The table lists 10 point defects in crystals that contain iridium with their density of states near the Fermi level, distance to the site's neighbours and change in volume per atom. Every value comes from my r2SCAN calculations in the unnamed code.

```
crystal,crystal structure,defect,DOS within 0.4 eV of the Fermi level (states/eV per atom),mean distance to neighbours (Å),change in volume (%)
BaGa6Ir,P4/mmm,"K-doped, cell of 32 atoms",0.38,3.448,-0.415
PtIr7,C2/m,"Au-doped, cell of 32 atoms",0.99,2.765,0.422
VIr3,I4/mmm,"Ag-doped, cell of 32 atoms",0.71,2.764,0.721
Al6CoCu2Ir3,Amm2,16.7% Ru,0.33,2.720,-0.187
Al3Ir,P6_3/mmc,"Cu-doped, cell of 48 atoms",0.28,2.697,-0.383
Ti2Al2NiCu2Ir,P-4m2,"Cd-doped, cell of 32 atoms",0.52,2.672,2.076
ThIrSi3,I4mm,"3.7% Ga, −2% biaxial strain in the (001) plane",0.35,2.577,0.308
Ir3S8,R-3,"P-doped, cell of 33 atoms",0.09,2.309,-0.513
IrO2,P4_2/mnm,"Y-doped, cell of 24 atoms",0.51,2.153,4.497
TiIrO4,Cmmm,6.25% N,0.34,1.959,0.446
```

There is a loose tendency for crystals with a larger change in volume per atom to have a higher density of states near the Fermi level too. Compare Y-doped IrO2 with Au-doped PtIr7. The change in volume per atom of Y-doped IrO2 is 4.497 %, that of Au-doped PtIr7 0.422 %, but the density of states near the Fermi level of Y-doped IrO2, 0.51 states/eV per atom, is lower than that of Au-doped PtIr7, 0.99 states/eV per atom.